# Results for crystals of three elements: minimum direct gap, maximum zone-centre phonon frequency without LO shift and mean nearest-neighbour distance

This table collects the minimum direct gap, maximum zone-centre phonon frequency without LO shift and mean nearest-neighbour distance of 8 crystals of three elements. Each value was calculated in SIESTA 5.4.2 with revPBE+D3.

| crystal | structure | minimum direct gap (eV) | max. phonon at Γ, no LO shift (cm⁻¹) | mean nearest-neighbour distance (Å) |
|---|---|---|---|---|
| MgSiN2 | I-42d | 3.7 | 875 | 1.849 |
| MgZnO2 | Pmn2_1 | 2.0 | 534 | 2.001 |
| Zn2SeS | P-4m2 | 2.0 | 314 | 2.359 |
| Al5SbP4 | I-4 | 1.7 | 435 | 2.401 |
| Al5BiP4 | I-4 | 1.5 | 433 | 2.409 |
| MgSiAs2 | I-42d | 1.3 | 403 | 2.434 |
| Sr2CaO3 | P-3m1 | 3.6 | 471 | 2.514 |
| Zn2CdTe3 | C222_1 | 1.2 | 196 | 2.694 |

- Crystals with a higher maximum zone-centre phonon frequency without LO shift tend to have a larger minimum direct gap as well.
- Al5BiP4 and Zn2SeS run against this tendency. Al5BiP4 has the higher maximum zone-centre phonon frequency without LO shift of the two (433 cm⁻¹ and 314 cm⁻¹), while its minimum direct gap is smaller (1.5 eV and 2.0 eV).
- Among these crystals, MgSiN2 has the largest minimum direct gap, at 3.7 eV, and Zn2CdTe3 the smallest, at 1.2 eV.